Table of effective hole masses: crystals that contain oxygen

For 12 crystals that contain oxygen, the effective hole masses below were computed with PBE using CP2K. The crystal structures were relaxed beforehand with PBEsol. Mean atomic mass comes from the formula, not from the calculations.

<table>
<tr><th>crystal</th><th>hole mass (mₑ)</th><th>mean atomic mass (u)</th></tr>
<tr><td>YInSi2O7 (C2)</td><td>2.43</td><td>33.81</td></tr>
<tr><td>SnSiO4 (P6_3)</td><td>2.73</td><td>35.13</td></tr>
<tr><td>HfSi2Ge3Sn2O16 (Pmm2)</td><td>1.57</td><td>39.41</td></tr>
<tr><td>SiGe2PbO8 (Cmmm)</td><td>1.55</td><td>42.38</td></tr>
<tr><td>Y3SbO6 (R3)</td><td>2.20</td><td>48.45</td></tr>
<tr><td>Ba3ZrTi2O9 (P4mm)</td><td>1.21</td><td>49.53</td></tr>
<tr><td>In2SnO5 (Pnma)</td><td>1.39</td><td>53.54</td></tr>
<tr><td>Sr2ZrPbO6 (Pmm2)</td><td>1.88</td><td>56.97</td></tr>
<tr><td>KLaNbBiO6 (F-43m)</td><td>0.33</td><td>57.59</td></tr>
<tr><td>ScAlBi2O6 (P4/mmm)</td><td>1.45</td><td>58.59</td></tr>
<tr><td>NbPb2SbO6 (Amm2)</td><td>0.88</td><td>72.51</td></tr>
<tr><td>ZrHfPb2O6 (R3m)</td><td>0.76</td><td>78.01</td></tr>
</table>

In most pairs of crystals, the one with the higher mean atomic mass has the smaller effective hole mass. Y3SbO6 goes against this: its mean atomic mass is higher than that of HfSi2Ge3Sn2O16 (48.45 u against 39.41 u), yet its effective hole mass is larger (2.20 mₑ against 1.57 mₑ).

Sr2ZrPbO6 and SiGe2PbO8 form one more exception, as Sr2ZrPbO6 has the higher mean atomic mass of the two (56.97 u and 42.38 u) but a larger effective hole mass (1.88 mₑ and 1.55 mₑ). The 4 crystals that contain silicon have a mean effective hole mass of 2.07 mₑ, the others one of 1.26 mₑ. The effective hole mass is largest for SnSiO4, at 2.73 mₑ, and smallest for KLaNbBiO6, at 0.33 mₑ. The mean atomic mass hardly separates Sr2ZrPbO6 (56.97 u) from KLaNbBiO6 (57.59 u), but the effective hole mass does: 1.88 mₑ against 0.33 mₑ.